We calculate the density and volume per atom of 13 crystals of space group P4/mmm with SevenNet-l3i5, using SevenNet, and collect the results in the table below.

| crystal | density (g/cm³) | volume per atom (Å³) |
|---|---|---|
| Mg3HfSn2O9 | 5.3 | 13.2 |
| Sr5AlHg4 | 6.5 | 32.1 |
| CaRuSeO2 | 5.1 | 16.3 |
| Ti4Al3CoCu8 | 6.4 | 13.7 |
| HfTaO4 | 10.8 | 10.8 |
| NbIr | 14.6 | 16.2 |
| LaTa2AgO7 | 7.1 | 15.2 |
| NiW | 15.2 | 13.3 |
| PdRu | 11.8 | 14.6 |
| La2CrFeO6 | 6.5 | 12.2 |
| ZrHfO4 | 8.3 | 11.1 |
| Sr2NbInO6 | 5.6 | 14.3 |
| ZrSn2Pb3O9 | 8.4 | 14.3 |

- If you sort by volume per atom, the densities come out with no clear pattern.
- Mean atomic mass divided by volume per atom gives the density. If the mass is in u and the volume in Å³, the factor 1.6605 turns the quotient into g/cm³.
- A similar volume per atom does not guarantee a similar density: Mg3HfSn2O9 and NiW have 13.2 Å³ and 13.3 Å³, but 5.3 g/cm³ and 15.2 g/cm³.
- Of all entries, Sr5AlHg4 shows the largest volume per atom (32.1 Å³) and HfTaO4 the smallest (10.8 Å³).